Crystals that contain gold: maximum zone-centre phonon frequency without LO shift, shear modulus, elastic constant C11 and longitudinal speed of sound

The values of maximum zone-centre phonon frequency without LO shift, shear modulus, elastic constant C11 and longitudinal speed of sound in the table come from PBEsol calculations in VASP on 12 crystals that contain gold.

```
crystal                max. phonon at Γ, no LO shift (cm⁻¹)  shear modulus (GPa)  C11 (GPa)  longitudinal speed of sound (km/s)
CsAuI3 (I4/mmm)                                       190.2                  6.0         28                                 2.0
Au2S (Pn-3m)                                          409.4                  3.4         85                                 3.0
InAuSb (P4/nmm)                                       137.6                 11.7         95                                 3.1
InAuSn (half-Heusler)                                 114.9                 16.9        100                                 3.1
GaAu3 (Cu3Au type)                                    140.5                 11.9        160                                 3.2
SrGa2Au3 (P6/mmm)                                     196.8                 29.3        113                                 3.4
YAu2 (I4/mmm)                                         173.3                 42.8        141                                 3.6
AuPdSn (I4/mmm)                                       170.1                 28.6        155                                 3.6
InAuPd2 (P3m1)                                        210.9                 26.0        152                                 3.7
AuIrSe2 (R-3m)                                        280.4                 29.1        140                                 3.8
GaAu2BiO4 (P-3m1)                                     644.2                 28.1        122                                 3.8
Co2AuSn (P4/mmm)                                      239.2                 76.3        292                                 4.7
```

The shear modulus reaches its maximum for Co2AuSn (76.3 GPa) and its minimum for Au2S (3.4 GPa). A higher longitudinal speed of sound tends to go with a higher shear modulus in this set. One exception involves InAuPd2 and SrGa2Au3. The longitudinal speed of sound of InAuPd2 is higher (3.7 km/s against 3.4 km/s), but its shear modulus is lower (26.0 GPa against 29.3 GPa). For the 3 crystals that contain tin, the mean shear modulus is 40.6 GPa, while the remaining crystals average 20.9 GPa.